For this table we calculated the band gap, electron affinity and ionisation energy of 13 films with (110) faces that contain oxygen, using PBEsol as implemented in GPAW. We started from structures that had been relaxed with PBE.

```
crystal,crystal structure,film,band gap (eV),electron affinity (eV),ionisation energy (eV)
HfSiO4(110),I4_1/amd,11.7 Å,4.45,3.5,7.9
Y2Si2O7(110),C2/m,16.3 Å,4.21,2.1,6.3
CaV2O6(110),C2/m,6.9 Å,2.74,4.7,7.4
ZnBeO2(110),I-42d,9.1 Å,2.58,3.8,6.4
In2Si2O7(110),C2/m,15.7 Å,2.15,5.1,7.3
MgO(110),rock salt,22.5 Å,2.11,2.6,4.7
NbNO(110),I4_1md,5.6 Å,1.85,4.6,6.4
BaO(110),rock salt,11.9 Å,1.68,1.1,2.8
SiO2(110),C222_1,13.2 Å,1.62,4.9,6.5
LiCuO(110),I4/mmm,12.0 Å,1.59,2.4,4.0
SnO2(110),–,"7 Å, Sn at the surface",1.46,5.3,6.8
GeO2(110),rutile,15.9 Å,1.02,6.7,7.8
CdO(110),zinc blende,5.5 Å,0.85,4.8,5.6
```

There is a general trend in the table for the electron affinity to be larger where the ionisation energy is higher. An example that goes the other way: the ionisation energy of HfSiO4(110) (7.9 eV) is higher than that of SiO2(110) (6.5 eV), and still HfSiO4(110) has a smaller electron affinity, 3.5 eV compared with 4.9 eV. A further case is ZnBeO2(110) compared with CdO(110). Here ZnBeO2(110) has the higher ionisation energy, 6.4 eV against 5.6 eV, and still its electron affinity (3.8 eV) is smaller than that of CdO(110) (4.8 eV). For Y2Si2O7(110) and NbNO(110) the ionisation energy is almost the same (6.3 eV versus 6.4 eV), yet the electron affinity of Y2Si2O7(110) is 2.1 eV and that of NbNO(110) is 4.6 eV. The largest electron affinity in this set belongs to GeO2(110) (6.7 eV). The smallest belongs to BaO(110) (1.1 eV).